The table lists the calculated ionisation energy, band gap and electron affinity of 10 films with (11-20) faces, obtained at the PBE+D3(BJ) level with GPAW. All crystal structures had been relaxed beforehand using PBEsol.

\begin{tabular}{lrrrrr}
\hline
crystal & crystal structure & film & ionisation energy (eV) & band gap (eV) & electron affinity (eV) \\
\hline
BaPbH6(11-20) & R-3m & 3.6 Å & 4.502 & 1.00 & 3.50 \\
Ge3Sn(11-20) & R3m & 6.3 Å, H-capped & 4.508 & 1.11 & 3.40 \\
SiGe2Pb(11-20) & R3m & 4.2 Å & 4.605 & 0.36 & 4.24 \\
LuCuS2(11-20) & P3m1 & 7.6 Å & 4.672 & 1.73 & 2.95 \\
GaInP2(11-20) & R3m & 6.0 Å & 5.244 & 0.54 & 4.71 \\
Ga2PN(11-20) & P3m1 & 5.3 Å & 5.368 & 1.08 & 4.29 \\
InBP2(11-20) & R3m & 3.6 Å & 5.373 & 1.20 & 4.17 \\
GaAgTeSe(11-20) & P3m1 & 3.8 Å & 5.660 & 1.76 & 3.90 \\
Mg3ZnS4(11-20) & P-6m2 & 10.6 Å & 5.758 & 2.19 & 3.56 \\
Al3GaO6(11-20) & R-3 & 4.8 Å & 6.908 & 2.90 & 4.01 \\
\hline
\end{tabular}

The band gap and the ionisation energy tended to go up together in this table. One exception was Ge3Sn(11-20) compared with GaInP2(11-20). Its band gap was larger, at 1.11 eV versus 0.54 eV, but its ionisation energy, at 4.508 eV, was lower than the 5.244 eV of GaInP2(11-20). The ionisation energy ranged from 4.502 eV for BaPbH6(11-20) to 6.908 eV for Al3GaO6(11-20). For the 4 crystals that contain gallium, the average ionisation energy was 5.795 eV. The remaining crystals averaged 4.903 eV. The band gap hardly separated LuCuS2(11-20) from GaAgTeSe(11-20) (1.73 eV against 1.76 eV). The ionisation energy did, at 4.672 eV against 5.660 eV.